**Calculated elastic constant C11, Young's modulus, maximum zone-centre phonon frequency without LO shift and elastic constant C12 of crystals of space group P4/mmm that contain oxygen**

We report here the elastic constant C11, Young's modulus, maximum zone-centre phonon frequency without LO shift and elastic constant C12 of 11 crystals of space group P4/mmm that contain oxygen, as calculated at the CHGNet 0.3.0 level in the chgnet package.

```
crystal     C11 (GPa)  Young's modulus (GPa)  max. phonon at Γ, no LO shift (cm⁻¹)  C12 (GPa)
Ca2VGeO6          259                    182                                668.18        159
NbPbNO2           276                    159                                456.99         96
Ba2TaFeO6         257                    168                                616.05         93
CrSO6             347                    150                               1144.12         -3
Ba2VFeO6          210                    159                                577.43        101
BaCoCO2           194                    148                                402.62        105
SrCoCO2           220                    147                                225.90         87
Re2MoO9           510                    246                                606.76         53
CaCoCO2           167                    134                                282.15         88
La3Al2FeO9        288                    225                                665.59        131
CrReO6            448                    205                                725.73         44
```

- Of the crystals considered, CrSO6 has the highest maximum zone-centre phonon frequency without LO shift, at 1144.12 cm⁻¹, whereas SrCoCO2, at 225.90 cm⁻¹, has the lowest.
- Broadly speaking, the elastic constant C11 follows the maximum zone-centre phonon frequency without LO shift: where one is higher, the other is usually higher.
- The comparison of Ca2VGeO6 with Re2MoO9 runs counter to this trend. Although Ca2VGeO6 has the higher maximum zone-centre phonon frequency without LO shift of the two (668.18 cm⁻¹ against 606.76 cm⁻¹), its elastic constant C11 is lower (259 GPa against 510 GPa).
- Separating the table into the 3 crystals that contain carbon and the others gives mean maximum zone-centre phonon frequencies without LO shift of 303.56 cm⁻¹ and 682.61 cm⁻¹ respectively.
- The maximum zone-centre phonon frequency without LO shift does not follow a single direction in the series CaCoCO2 282.15 cm⁻¹, SrCoCO2 225.90 cm⁻¹, BaCoCO2 402.62 cm⁻¹, although all other elements are kept the same.
- The maximum zone-centre phonon frequency without LO shift of Ba2TaFeO6 (616.05 cm⁻¹) is close to that of Re2MoO9 (606.76 cm⁻¹), whereas their elastic constants C11 differ appreciably (257 GPa and 510 GPa).

The calculations say nothing about the synthesisability of these crystals, some of which have been proposed only on paper.